## Calculated bulk modulus, volume per atom and Young's modulus of crystals that contain tantalum

The values in this table come from SevenNet-0 calculations in SevenNet and cover the bulk modulus, volume per atom and Young's modulus of 15 crystals that contain tantalum.

| crystal | bulk modulus (GPa) | volume per atom (Å³) | Young's modulus (GPa) |
|---|---|---|---|
| TaN (I4_1md) | 335.81 | 10.975 | 387.73 |
| Ta2VC3 (Immm) | 331.66 | 10.591 | 291.42 |
| TaC (rock salt) | 318.80 | 11.274 | 339.32 |
| TaC (WC type) | 278.40 | 11.643 | 287.94 |
| TaRuO4 (Pmmm) | 232.54 | 11.493 | 172.84 |
| ZrTaAlC3 (C2/c) | 228.95 | 11.514 | 343.38 |
| Ta2VCo6Ni3 (R3m) | 227.19 | 11.800 | 159.34 |
| Ta3NbO8 (P2/m) | 211.62 | 12.061 | 187.39 |
| Ta4N (Pm-3m) | 195.78 | 16.073 | 104.09 |
| LuTaO4 (Cmmm) | 176.60 | 13.016 | 206.77 |
| Li6TaNb2O6 (P-31m) | 171.87 | 9.299 | 202.70 |
| RbLiTa2O6 (Pmm2) | 135.60 | 13.194 | 191.43 |
| Hf3Ta9In10 (C2/m) | 122.64 | 21.053 | 91.89 |
| LuTaSe4 (P-4m2) | 76.69 | 23.306 | 50.47 |
| LiTaTe2 (P6_3/mmc) | 50.36 | 23.228 | 49.35 |

Ranking the crystals by volume per atom and by Young's modulus gives broadly opposite orders, with a larger volume per atom usually meaning a lower Young's modulus. The tendency does not hold between ZrTaAlC3 and Li6TaNb2O6: the volume per atom is 11.514 Å³ for ZrTaAlC3 and 9.299 Å³ for Li6TaNb2O6, but the Young's modulus is 343.38 GPa for ZrTaAlC3 and 202.70 GPa for Li6TaNb2O6, so ZrTaAlC3 has the higher Young's modulus. LuTaSe4 has the largest volume per atom in the table, at 23.306 Å³, and Li6TaNb2O6 the smallest, at 9.299 Å³. A close match in volume per atom (11.274 Å³ for TaC (rock salt), 11.493 Å³ for TaRuO4) comes with a clear difference in Young's modulus (339.32 GPa for TaC (rock salt), 172.84 GPa for TaRuO4).